The volume per atom and shear modulus of crystals of three elements

The table below lists the volume per atom and shear modulus of 12 crystals of three elements, all calculated with PET-OMAD-S in UPET.

```
crystal           volume per atom (Å³)  shear modulus (GPa)
Cd4CCl4 (I4/mmm)                 18.58                 14.2
Mg5TeSe4 (I-4m2)                 27.48                 12.7
Ta2NbN3 (Imm2)                   10.65                197.8
Sc2AgRh (P4/mmm)                 17.54                 41.7
Zn2TeSe (Cm)                     25.08                 25.1
Cd2AsCl (R3m)                    29.01                  8.2
InB3Sb4 (R3m)                    21.22                 19.6
Ga2InSb3 (Imm2)                  30.44                 22.6
LiGaTe2 (I-42d)                  29.30                 11.5
ZrNb3Si4 (Pmm2)                  16.24                 58.5
Mg3SbAs (C2/m)                   23.43                 20.4
TaNbMo2 (Cmm2)                   16.39                 61.9
```

The volume per atom ranges from 10.65 Å³ for Ta2NbN3 up to 30.44 Å³ for Ga2InSb3. There is a tendency, rather than a strict rule, for a larger volume per atom to accompany a lower shear modulus. Compare Zn2TeSe with Cd4CCl4. The volume per atom is 25.08 Å³ for Zn2TeSe and 18.58 Å³ for Cd4CCl4, so Zn2TeSe has the larger volume per atom, but its shear modulus is higher: 25.1 GPa against 14.2 GPa. A further exception is Ga2InSb3, which has a larger volume per atom than Mg5TeSe4 (30.44 Å³ compared with 27.48 Å³) but a higher shear modulus (22.6 GPa compared with 12.7 GPa). Averaged over the 3 crystals that contain niobium, the volume per atom is 14.43 Å³. For the remaining crystals it is 24.68 Å³.